Crystals of space group I-42m, calculated density, mean nearest-neighbour distance and minimum direct gap

For 10 crystals of space group I-42m, the table gives the density, mean nearest-neighbour distance and minimum direct gap, as calculated with LDA in CP2K. The mean atomic mass follows directly from the formula and was not calculated.

| crystal | mean atomic mass (u) | density (g/cm³) | mean nearest-neighbour distance (Å) | minimum direct gap (eV) |
|---|---|---|---|---|
| Al3GaSb4 | 80 | 4.687 | 2.63 | 1.0 |
| In4AsP3 | 78 | 5.095 | 2.54 | 0.3 |
| Al4AsP3 | 34 | 2.785 | 2.36 | 1.4 |
| Ga4AsP3 | 56 | 4.568 | 2.35 | 1.4 |
| KLaSn2O6 | 51 | 6.646 | 2.14 | 1.8 |
| Ti2InAgO6 | 41 | 6.436 | 2.01 | 1.5 |
| Al2SnPbO6 | 48 | 7.703 | 1.98 | 1.3 |
| Zr3GeO8 | 40 | 6.209 | 1.93 | 4.2 |
| Na3VO4 | 23 | 2.720 | 1.91 | 4.1 |
| GaAl3N4 | 26 | 4.117 | 1.88 | 3.4 |

The largest minimum direct gap belongs to Zr3GeO8, at 4.2 eV. The smallest belongs to In4AsP3, at 0.3 eV. The minimum direct gap tends to be smaller where the mean nearest-neighbour distance is larger. KLaSn2O6 and Al2SnPbO6 go against this. KLaSn2O6 has the larger mean nearest-neighbour distance (2.14 Å against 1.98 Å), yet its minimum direct gap is larger: 1.8 eV against 1.3 eV. Zr3GeO8 and GaAl3N4 also depart from the tendency: the mean nearest-neighbour distance of Zr3GeO8, 1.93 Å, is larger than that of GaAl3N4, 1.88 Å, but the minimum direct gap of Zr3GeO8, 4.2 eV, is larger than that of GaAl3N4, 3.4 eV. For the 3 crystals that contain phosphorus, the minimum direct gap averages 1.0 eV. For the remaining crystals it averages 2.5 eV.